The formation energy, band gap and volume per atom in this table rest on calculations with PBE in Quantum ESPRESSO 7.5 and cover 10 crystals that contain caesium.

| crystal | structure | formation energy (eV/atom) | band gap (eV) | volume per atom (Å³) |
|---|---|---|---|---|
| CsLiZnF4 | P4/mmm | -2.49 | 3.970 | 17.158 |
| Cs3NbO8 | I-42m | -1.41 | 2.870 | 20.021 |
| CsMn2B2 | I4/mmm | 0.18 | 0.000 | 19.665 |
| Cs4RbF5 | C2/m | -2.67 | 5.327 | 27.561 |
| Cs3NbAl2C3 | P-62m | 0.50 | 0.000 | 22.828 |
| Cs6TeSF2 | Fm-3m | -1.63 | 1.888 | 39.379 |
| Cs2TaNbO6 | P4/mmm | -2.32 | 1.397 | 14.192 |
| Cs2ZrAsP | Immm | -0.28 | 0.000 | 41.385 |
| Cs3Rb2Cl5 | P4/mmm | -1.95 | 4.907 | 35.102 |
| Cs2Na2TeS | P4mm | -1.03 | 2.038 | 36.174 |

A larger band gap generally goes along with a lower formation energy in this table, although the trend is not strict. One exception involves Cs3NbO8 and Cs2TaNbO6. The band gap of Cs3NbO8 (2.870 eV) exceeds that of Cs2TaNbO6 (1.397 eV), while its formation energy (-1.41 eV/atom) is higher than that of Cs2TaNbO6 (-2.32 eV/atom).